### Maximum shift of a host atom, maximum gap near the Fermi level and outward shift of the neighbours across selenium vacancies in crystals that contain selenium

The 18 selenium vacancies in crystals that contain selenium in the table below are compared by their maximum shift of a host atom, maximum gap near the Fermi level and outward shift of the neighbours. Every entry is a calculated value, obtained with PBEsol as implemented in Quantum ESPRESSO 7.5.

| crystal | crystal structure | defect | max. shift of a host atom (Å) | max. gap near the Fermi level (eV) | mean outward shift of neighbours (Å) |
|---|---|---|---|---|---|
| Bi2SeO2 | I4/mmm | Se vacancy, cell of 24 atoms | 0.036 | 0.47 | 0.0 |
| Pb2TeSe | R-3m | Se vacancy, cell of 27 atoms | 0.083 | 0.27 | -0.1 |
| Pb2SeS | R-3m | Se vacancy, cell of 27 atoms | 0.095 | 0.39 | -0.1 |
| YHSe | P-6m2 | Se vacancy, cell of 23 atoms | 0.100 | 0.61 | 0.0 |
| CdPb2SeS2 | P-3m1 | Se vacancy, cell of 23 atoms | 0.116 | 0.38 | -0.1 |
| SrTiSeO2 | P4mm | Se vacancy, cell of 29 atoms | 0.123 | 0.77 | 0.1 |
| InTlSe2 | I4/mcm | Se vacancy, cell of 31 atoms | 0.279 | 0.48 | -0.2 |
| BaCu2Se2 | I4/mmm | Se vacancy, cell of 24 atoms | 0.316 | 0.47 | -0.3 |
| Zr3Se2S4 | – | Se vacancy, sheet, cell of 26 atoms | 0.326 | 1.05 | 0.3 |
| SiPb2Se4 | P2_1/c | Se vacancy (site 4 of 4), cell of 27 atoms | 0.355 | 1.14 | -0.3 |
| ZnCd2SeS2 | P3m1 | Se vacancy, cell of 23 atoms | 0.556 | 1.24 | -0.3 |
| Cd2SeS | P-4m2 | Se vacancy, cell of 31 atoms | 0.661 | 1.44 | -0.4 |
| Zn4Te2SeS | P-42m | Se vacancy, cell of 31 atoms | 0.728 | 1.46 | 0.0 |
| ZnSe | wurtzite | Se vacancy, cell of 35 atoms | 0.742 | 1.49 | -0.3 |
| CdSbSe3 | – | Se vacancy, sheet, cell of 29 atoms | 0.810 | 0.77 | -0.2 |
| Cd3Se2S | Cm | Se vacancy (site 4 of 4), cell of 23 atoms | 0.874 | 1.19 | -0.2 |
| TiHg4GeSe8 | C2 | Se vacancy (site 3 of 4), cell of 27 atoms | 1.002 | 0.98 | -0.6 |
| Cd2TeSe | R3m | Se vacancy, cell of 27 atoms | 1.209 | 0.90 | -0.2 |

The spread in maximum gap near the Fermi level is bounded by the Se vacancy in Pb2TeSe, at 0.27 eV, and the Se vacancy in ZnSe, at 1.49 eV. As a rule, though not without exceptions, the maximum shift of a host atom rises with the maximum gap near the Fermi level. One departure from the rule concerns the Se vacancy in Cd2SeS and the Se vacancy in Cd2TeSe. Although the Se vacancy in Cd2SeS has the larger maximum gap near the Fermi level (1.44 eV, compared with 0.90 eV), its maximum shift of a host atom of 0.661 Å is smaller than the 1.209 Å of the Se vacancy in Cd2TeSe. A mean maximum gap near the Fermi level of 1.40 eV is found for the 3 entries that contain zinc, compared with 0.75 eV for the rest.